### Calculated defect formation energy and maximum shift of a host atom of point defects in crystals that contain antimony

This table holds calculated defect formation energy and maximum shift of a host atom for 14 point defects in crystals that contain antimony. The method was SevenNet-l3i5, run in SevenNet 0.13.0.

\begin{tabular}{lrrrr}
\hline
crystal & crystal structure & defect & defect formation energy (eV) & max. shift of a host atom (Å) \\
\hline
Ga6SbAs5 & Cm & As vacancy (site 1 of 5), cell of 23 atoms & 2.5 & 0.63 \\
Ga3SbAs2 & Cm & Ga vacancy (site 1 of 6), cell of 35 atoms & 1.9 & 0.23 \\
BiSbTe2Se & – & Te vacancy (site 3 of 4), sheet, cell of 19 atoms & 1.1 & 0.22 \\
AlGa6SbAs6 & Cm & Sb-on-Ga antisite (site 3 of 6), cell of 28 atoms & 1.4 & 0.21 \\
In4SbP3 & P-43m & P-on-Sb antisite, cell of 32 atoms & -0.2 & 0.19 \\
Al3Sb2As & P3m1 & Sb-on-As antisite (site 2 of 2), cell of 48 atoms & 0.6 & 0.17 \\
ScNiSb & half-Heusler & Sb interstitial, cell of 25 atoms & 4.0 & 0.17 \\
Li6SbAsO8 & P2 & Li vacancy (site 4 of 6), cell of 31 atoms & 4.0 & 0.13 \\
GaIn5SbAs5 & P3m1 & Ga-on-In antisite (site 5 of 5), cell of 48 atoms & -0.1 & 0.13 \\
AlGa2SbAs2 & Imm2 & As vacancy (next to 4 Ga), cell of 29 atoms & 2.5 & 0.10 \\
AlGa3Sb3As & R3m & Al-on-Sb antisite (site 2 of 3), cell of 32 atoms & 0.6 & 0.09 \\
ScPd6Sb & P4/mmm & Sb-on-Sc antisite, cell of 32 atoms & 1.9 & 0.05 \\
Al2GaSbAs2 & P3m1 & Ga-on-Al antisite (next to 1 As and 3 Sb), cell of 24 atoms & 0.1 & 0.03 \\
In4Sb3As & P-4m2 & In-on-Sb antisite (site 1 of 2), cell of 32 atoms & 0.7 & 0.02 \\
\hline
\end{tabular}

The defect formation energy and the maximum shift of a host atom are not clearly related here. For the As vacancy in Ga6SbAs5, the maximum shift of a host atom is 0.63 Å. No other crystal here reaches that. At the other end stands the In-on-Sb antisite in In4Sb3As, with 0.02 Å.